Calculated density and volume per atom of crystals of space group R-3

For 9 crystals of space group R-3, the density and volume per atom were computed with RPBE in SIESTA, and the results appear in the table. The average atomic mass came from the formula alone, not from the calculations.

| crystal | density (g/cm³) | volume per atom (Å³) | mean atomic mass (u) |
|---|---|---|---|
| SnSb7 | 6.277 | 32.111 | 121 |
| CaPdBr6 | 4.188 | 31.025 | 78 |
| CaPdCl6 | 2.855 | 26.117 | 45 |
| Si | 2.507 | 18.599 | 28 |
| CaPdF6 | 3.623 | 14.924 | 33 |
| NaTaO3 | 6.058 | 13.812 | 50 |
| Ti2MnCdO6 | 4.977 | 11.981 | 36 |
| LiTaO3 | 6.576 | 11.914 | 47 |
| Al2O3 | 3.627 | 9.337 | 20 |

No crystal in the table exceeded the density of LiTaO3, which came to 6.576 g/cm³, and none fell below the 2.507 g/cm³ of Si. The mean atomic mass and the density tended to go up together in this table. A counterexample came from CaPdBr6 and LiTaO3: with 78 u the mean atomic mass of CaPdBr6 was higher than the 47 u of LiTaO3, but its density of 4.188 g/cm³ was lower than 6.576 g/cm³. Although the atoms of CaPdBr6 were heavier, it was the less dense of the two. They occupied 31.025 Å³ each, compared with 11.914 Å³ in LiTaO3, and density is mean atomic mass over volume per atom. The mean density was 3.555 g/cm³ for the 3 crystals that contain calcium and 5.004 g/cm³ for the remainder. Down the group, the density followed no single direction, as the series CaPdF6 3.623 g/cm³, CaPdCl6 2.855 g/cm³, CaPdBr6 4.188 g/cm³ shows.